# Minimum direct gap and maximum atomic spin moment of crystals that contain arsenic

I calculated the minimum direct gap and maximum atomic spin moment of 8 crystals that contain arsenic with r2SCAN, using VASP 6.6.1, and collect the results in the table below. I took the crystal structures from earlier relaxations performed with PBEsol. The mean atomic mass follows from the formula and does not depend on the calculations.

| crystal | mean atomic mass (u) | minimum direct gap (eV) | max. spin moment of an atom (μB) |
|---|---|---|---|
| CaMnAsF (P4/nmm) | 47.23 | 1.131 | 3.714 |
| Na4Mn4As3P (P4mm) | 47.29 | 1.019 | 3.804 |
| MnPbAsF (P4/nmm) | 89.01 | 0.670 | 3.792 |
| LiCr4AsO8 (I-4m2) | 29.85 | 1.888 | 2.792 |
| NaMnAs (P4/nmm) | 50.95 | 1.085 | 3.829 |
| KMnAs (P4/nmm) | 56.32 | 0.975 | 3.949 |
| BaMnAsF (P4/nmm) | 71.55 | 1.173 | 3.911 |
| Li4Mn4As3P (P4mm) | 41.94 | 0.804 | 3.546 |

I observe a general tendency for the maximum atomic spin moment to be larger in crystals whose mean atomic mass is higher, with some exceptions. An exception is MnPbAsF: its mean atomic mass of 89.01 u is higher than that of NaMnAs (50.95 u), but its maximum atomic spin moment is smaller, 3.792 μB compared with 3.829 μB.

These calculations leave open whether each crystal can be made. Some of the structures exist only on paper.